Table of formation energy, Young's modulus and volume per atom for crystals of space group P4/mmm

The following table reports calculated formation energy, Young's modulus and volume per atom for 11 crystals of space group P4/mmm. The calculations were made with r2SCAN, and the unnamed code was used throughout.

| crystal | formation energy (eV/atom) | Young's modulus (GPa) | volume per atom (Å³) |
|---|---|---|---|
| Nb5Cr4W | 0.1528 | 157.8 | 15.151 |
| In2Ru | -0.1672 | 155.7 | 21.056 |
| Al5RhWMo | -0.1984 | 190.8 | 14.804 |
| Ta3Al5 | -0.2777 | 202.0 | 16.149 |
| GaPd5P | -0.5927 | 181.9 | 14.753 |
| Al2CuRh | -0.6995 | 204.4 | 13.091 |
| CaSn3Se2S2 | -0.8939 | 78.5 | 25.684 |
| Ti4CN3 | -1.7441 | 503.7 | 9.631 |
| Mg2ZnCdO4 | -2.0610 | 219.3 | 10.625 |
| LaSc2S4Br | -2.1561 | 45.9 | 29.510 |
| ZrTiPb2O6 | -2.5794 | 237.9 | 13.268 |

Crystals with a higher Young's modulus tend, on the whole, to have a smaller volume per atom. The tendency does not hold for Ta3Al5 and GaPd5P. With a Young's modulus of 202.0 GPa, Ta3Al5 lies above GaPd5P at 181.9 GPa, yet the volume per atom of Ta3Al5 is larger, with 16.149 Å³ against 14.753 Å³. At the upper end of the range in Young's modulus stands Ti4CN3, with 503.7 GPa. At the lower end stands LaSc2S4Br, with 45.9 GPa.